**Calculated distance to the site's neighbours, substitution energy and density of states near the Fermi level of titanium-doped crystals**

We collect here the distance to the site's neighbours, substitution energy and density of states near the Fermi level of 12 titanium-doped crystals. r2SCAN calculations in the unnamed code provide every value.

```
crystal      crystal structure                      defect  mean distance to neighbours (Å)  substitution energy (eV)  DOS within 0.4 eV of the Fermi level (states/eV per atom)
V7Co                     Im-3m  Ti-doped, cell of 32 atoms                           2.5945                     0.551                                                       1.28
Sc2C                 CdI2 type  Ti-doped, cell of 27 atoms                           2.0857                     0.087                                                       0.77
CrIr3               Cu3Au type  Ti-doped, cell of 32 atoms                           2.7150                    -1.808                                                       0.71
AlRu                 CsCl type  Ti-doped, cell of 32 atoms                           2.7127                    -0.068                                                       0.62
Zr2PtIr3Si4              P-4m2  Ti-doped, cell of 30 atoms                           3.1033                     1.224                                                       0.38
TaNbC2                      Cm  Ti-doped, cell of 24 atoms                           2.2180                    -0.939                                                       0.32
Zr5Al2C3                  R-3m  Ti-doped, cell of 30 atoms                           2.1725                     0.176                                                       0.31
HfTa4C5                   R-3m  Ti-doped, cell of 40 atoms                           2.2442                     0.219                                                       0.28
Hf2CN                    P-3m1  Ti-doped, cell of 36 atoms                           2.2597                     0.439                                                       0.28
Zr5C3N2                   R-3m  Ti-doped, cell of 30 atoms                           2.2662                     0.550                                                       0.23
LuH2                  fluorite  Ti-doped, cell of 24 atoms                           2.0098                     1.170                                                       0.20
Y4ScAs5                   I4/m  Ti-doped, cell of 40 atoms                           2.7416                     1.700                                                       0.15
```

- Ti-doped LuH2 has the smallest distance to the site's neighbours of the set and Ti-doped Zr2PtIr3Si4 the largest, with 2.0098 Å and 3.1033 Å.
- The substitution energy and the distance to the site's neighbours show no clear relation in this table.
- A mean distance to the site's neighbours of 2.2077 Å characterizes the 6 crystals that contain carbon, while the remaining crystals average 2.6462 Å.